# Calculated density and lattice parameter a for a set of crystals of the Cu3Au type

For 15 crystals of the Cu3Au type, the density and lattice parameter a were computed with PBE in VASP. The table shows them.

| crystal | density (g/cm³) | a (Å) |
|---|---|---|
| LuH3 | 8.8 | 3.227 |
| Ni3Cl | 7.1 | 3.677 |
| Ni3Si | 7.9 | 3.506 |
| BeTe3 | 6.4 | 4.657 |
| LiTa3 | 13.2 | 4.098 |
| Ga3P | 5.4 | 4.191 |
| Mg3Te | 3.4 | 4.616 |
| Ta3N | 14.7 | 3.973 |
| Sr3Cd | 3.6 | 5.551 |
| Cu3Au | 11.9 | 3.783 |
| Al3Te | 4.2 | 4.370 |
| CsLi3 | 1.9 | 5.117 |
| MoAs3 | 7.6 | 4.130 |
| Y3W | 7.2 | 4.686 |
| K3Al | 1.3 | 5.749 |

The density ranges from 1.3 g/cm³ for K3Al to 14.7 g/cm³ for Ta3N. In most cases, the crystal with the larger lattice parameter a has the lower density. LiTa3 and Ni3Cl go against this. The lattice parameter a of LiTa3 is larger (4.098 Å against 3.677 Å), but its density is higher (13.2 g/cm³ against 7.1 g/cm³). Close in lattice parameter a (4.098 Å for LiTa3, 4.130 Å for MoAs3), the two differ clearly in density: 13.2 g/cm³ and 7.6 g/cm³.